The following table contains calculated values: the mean nearest-neighbour distance, density and formation energy of 6 crystals of 5 elements, obtained with MACE-MPA-0 in MACE.

```
crystal        structure  mean nearest-neighbour distance (Å)  density (g/cm³)  formation energy (eV/atom)
NaLi2C3N3O3           Cm                                 1.46            1.709                     -1.1011
In2CuAgTe2Se2         C2                                 2.59            5.606                     -0.3673
BaSr2Ti2SnO9        P3m1                                 2.14            5.712                     -2.9544
Zn2CdHg3Se3S3       P31m                                 2.49            6.183                     -0.4312
Hf2Ti4TaNbO16       Imm2                                 1.97            6.398                     -3.2098
BaSrHfTiO6        P4/mmm                                 2.17            6.657                     -3.3789
```

Of the crystals listed, BaSrHfTiO6 has the highest density, 6.657 g/cm³, and NaLi2C3N3O3 the lowest, 1.709 g/cm³. On the whole, the crystals with the higher formation energy are those with the lower density. Not every pair follows this pattern. For In2CuAgTe2Se2 the formation energy is -0.3673 eV/atom and for NaLi2C3N3O3 it is -1.1011 eV/atom, so In2CuAgTe2Se2 has the higher formation energy, yet the density of In2CuAgTe2Se2, 5.606 g/cm³, is higher than the 1.709 g/cm³ of NaLi2C3N3O3. Averaged over the 3 crystals that contain titanium, the density is 6.256 g/cm³. For the remaining crystals the mean is 4.499 g/cm³.